Below are the change in volume per atom and maximum gap near the Fermi level of 9 point defects in crystals that contain silicon, as calculated using PBE in VASP 6.6.1.

| crystal | crystal structure | defect | change in volume (%) | max. gap near the Fermi level (eV) |
|---|---|---|---|---|
| Si5Ge | P2/m | P-doped, cell of 24 atoms | -0.90 | 0.26 |
| Si6SnC7 | R3m | 4.76% B | 1.01 | 0.85 |
| Si3GeO8 | P2/m | 8.33% B | 0.87 | 3.35 |
| Hf3Si3N8 | R3 | Se-doped, cell of 28 atoms | 9.77 | 2.22 |
| SiO2 | C2 | 12.5% N | 2.95 | 4.08 |
| Si3Ge3N8 | P-6 | 12.5% O | 3.89 | 2.07 |
| Si2C3 | I-4m2 | F-doped, cell of 50 atoms | 0.57 | 1.30 |
| SiC | I-4m2 | B-doped, +1% biaxial strain in the (001) plane, cell of 32 atoms | 0.69 | 0.96 |
| TiSiO4 | I4_1md | 16.7% V | -0.65 | 0.68 |

Of the crystals listed, SiO2 with 12.5% N has the largest maximum gap near the Fermi level (4.08 eV) and P-doped Si5Ge the smallest (0.26 eV). There is a general tendency for the maximum gap near the Fermi level to be larger where the change in volume per atom is larger. Compare Si6SnC7 with 4.76% B with F-doped Si2C3: change in volume per atom 1.01 % against 0.57 %, maximum gap near the Fermi level 0.85 eV against 1.30 eV. Here the larger change in volume per atom comes with a smaller maximum gap near the Fermi level, contrary to the tendency. Another exception concerns Se-doped Hf3Si3N8 and SiO2 with 12.5% N. Although Se-doped Hf3Si3N8 has the larger change in volume per atom of the two, 9.77 % as opposed to 2.95 %, its maximum gap near the Fermi level of 2.22 eV is smaller than the 4.08 eV found for SiO2 with 12.5% N. Splitting the table, the 3 crystals that contain oxygen give a mean maximum gap near the Fermi level of 2.70 eV and the others 1.28 eV.